Minimum direct gaps of crystals that contain selenium

Collected here are 9 crystals that contain selenium together with their minimum direct gaps, as calculated in FLEUR MaX-R8.1 with PBEsol. Before these calculations, the structures were relaxed with rVV10, which is not the method used for the values themselves. Only the mean atomic mass is not a calculated result. It is obtained from the formula.

| crystal | structure | minimum direct gap (eV) | mean atomic mass (u) |
|---|---|---|---|
| WSe2 | P6_3/mmc | 1.38 | 113.93 |
| ZnPbTeSe | R3m | 1.13 | 119.79 |
| CdPbTeSe | R3m | 0.97 | 131.55 |
| MgPbTeSe | R3m | 1.74 | 109.52 |
| MoTeSe | P-6m2 | 0.48 | 100.84 |
| Hf2SeS3 | P3m1 | 1.32 | 88.69 |
| Sc2Ge2Se5 | P-3m1 | 0.75 | 70.00 |
| WMoSe4 | P-6m2 | 1.18 | 99.28 |
| Zr2SeS3 | P3m1 | 0.99 | 59.60 |

Of the crystals in the table, MgPbTeSe has the largest minimum direct gap, at 1.74 eV, while MoTeSe has the smallest, at 0.48 eV. Sorting the crystals by mean atomic mass leaves their minimum direct gap without any recognisable pattern. The comparison of MoTeSe with WMoSe4 shows that a similar mean atomic mass (100.84 u and 99.28 u) does not imply a similar minimum direct gap (0.48 eV and 1.18 eV).